Each of the 11 crystals that contain oxygen in this table comes with its elastic constant C33, volume per atom and elastic constant C13, as calculated with SevenNet-0 in SevenNet 0.13.0.

```
crystal     structure  C33 (GPa)  volume per atom (Å³)  C13 (GPa)
BaSnSO2        P4/mmm        199                 18.40       36.3
Na4TaO4          I4/m         64                 15.76       37.0
LaYO3            P3m1        146                 15.30       79.7
Ba3Zr2NbO9     P4/mmm        283                 15.09       88.6
Si6GeCO16         P-4         87                 14.04       23.4
HfTiPb2O6      P4/mmm        302                 13.50      107.7
MgCuO2           P3m1        110                 11.91       89.3
SrZrTi2O6      P4/mmm        331                 11.88      111.7
CuO          wurtzite        161                 11.64      110.7
Mg2ZrGeO6          R3        196                 11.01       74.7
HfNbSi2O8         I-4        302                  9.85      149.1
```

The elastic constant C33 generally follows the elastic constant C13. Crystals with a higher elastic constant C13 mostly show a higher elastic constant C33, even if not all of them do. The trend does not hold for MgCuO2 and BaSnSO2. With 89.3 GPa against 36.3 GPa, MgCuO2 is the one whose elastic constant C13 is higher, but its elastic constant C33 is lower (110 GPa against 199 GPa). The same thing happens with CuO and Ba3Zr2NbO9. With 110.7 GPa, CuO has the higher elastic constant C13 of the two (Ba3Zr2NbO9 has 88.6 GPa), and still its elastic constant C33 is lower, at 161 GPa against 283 GPa for Ba3Zr2NbO9. With 88.6 GPa and 89.3 GPa, Ba3Zr2NbO9 and MgCuO2 are almost twins in elastic constant C13. Their elastic constant C33 is another matter: 283 GPa for Ba3Zr2NbO9, 110 GPa for MgCuO2. Split the table in two. The 3 crystals that contain zirconium average 270 GPa in elastic constant C33, the others 171 GPa. No crystal in the table exceeds the elastic constant C33 of SrZrTi2O6, at 331 GPa, and none falls below that of Na4TaO4, at 64 GPa.